The table below gives the elastic constant C33, minimum direct gap and Young's modulus for 8 crystals that contain zirconium. All numbers come from PBE+D3(BJ) calculations run in GPAW.

<table>
<tr><th>crystal</th><th>C33 (GPa)</th><th>minimum direct gap (eV)</th><th>Young's modulus (GPa)</th></tr>
<tr><td>ZrHfS4 (P-3m1)</td><td>46.09</td><td>1.4</td><td>69.47</td></tr>
<tr><td>ZrS2 (CdI2 type)</td><td>48.45</td><td>1.4</td><td>69.42</td></tr>
<tr><td>ZrHfSe2S2 (P3m1)</td><td>46.60</td><td>1.2</td><td>66.54</td></tr>
<tr><td>ZrSeS (P-3m1)</td><td>50.11</td><td>1.1</td><td>65.40</td></tr>
<tr><td>Zr2SeS3 (P3m1)</td><td>48.82</td><td>1.0</td><td>67.86</td></tr>
<tr><td>ZrHf2Se5S (P3m1)</td><td>46.21</td><td>0.9</td><td>65.09</td></tr>
<tr><td>Zr2Se3S (P3m1)</td><td>50.32</td><td>0.9</td><td>66.67</td></tr>
<tr><td>ZrSnSe4 (P-3m1)</td><td>40.25</td><td>0.8</td><td>55.75</td></tr>
</table>

Among these crystals, the Young's modulus is highest for ZrHfS4, with 69.47 GPa. It is lowest for ZrSnSe4, with 55.75 GPa. The columns for Young's modulus and minimum direct gap show a trend. The minimum direct gap mostly increases as the Young's modulus increases. The trend does not hold for Zr2SeS3 and ZrHfSe2S2. Zr2SeS3 has a Young's modulus of 67.86 GPa, while ZrHfSe2S2 has 66.54 GPa. However, Zr2SeS3 has a minimum direct gap of 1.0 eV, which is smaller than the 1.2 eV of ZrHfSe2S2. The Young's modulus of ZrHfSe2S2 (66.54 GPa) is almost equal to that of Zr2Se3S (66.67 GPa). Yet the minimum direct gap differs clearly, with 1.2 eV for ZrHfSe2S2 and 0.9 eV for Zr2Se3S.